## Table of crystals of three elements with their mean nearest-neighbour distance and density

Below you'll find mean nearest-neighbour distance and density for 13 crystals of three elements. These are calculated values (PET-OMat-S, run in UPET). The mean atomic mass isn't a calculated result. It follows directly from the formula.

| crystal | mean nearest-neighbour distance (Å) | density (g/cm³) | mean atomic mass (u) |
|---|---|---|---|
| GaTlBi2 (P3m1) | 2.866 | 7.484 | 173.0 |
| GeSnPb3 (R3m) | 2.842 | 7.090 | 162.6 |
| PdPtTe2 (Pmmm) | 2.629 | 8.427 | 139.2 |
| ZnSnSb2 (P-4m2) | 2.727 | 5.415 | 106.9 |
| Si3Ge3Sb8 (Pm) | 2.687 | 4.513 | 91.2 |
| BaHfS3 (P3m1) | 2.677 | 5.364 | 82.4 |
| VCo4Ru5 (P4/mmm) | 2.536 | 10.288 | 79.2 |
| ZrHfO4 (Pmn2_1) | 2.101 | 7.165 | 55.6 |
| AlAgO2 (R3m) | 1.993 | 6.243 | 41.7 |
| VZn4N4 (P-43m) | 2.015 | 5.675 | 40.9 |
| Al3CoNi (Imm2) | 2.427 | 4.945 | 39.7 |
| Zr3VO8 (Immm) | 2.028 | 5.045 | 37.7 |
| MoSi2C3 (P3m1) | 1.921 | 4.642 | 31.4 |

Crystals with a higher mean atomic mass mostly have a larger mean nearest-neighbour distance as well, though not in every case. PdPtTe2 doesn't fit that tendency. Its mean atomic mass is higher than that of Si3Ge3Sb8 (139.2 u against 91.2 u), yet its mean nearest-neighbour distance is smaller (2.629 Å against 2.687 Å).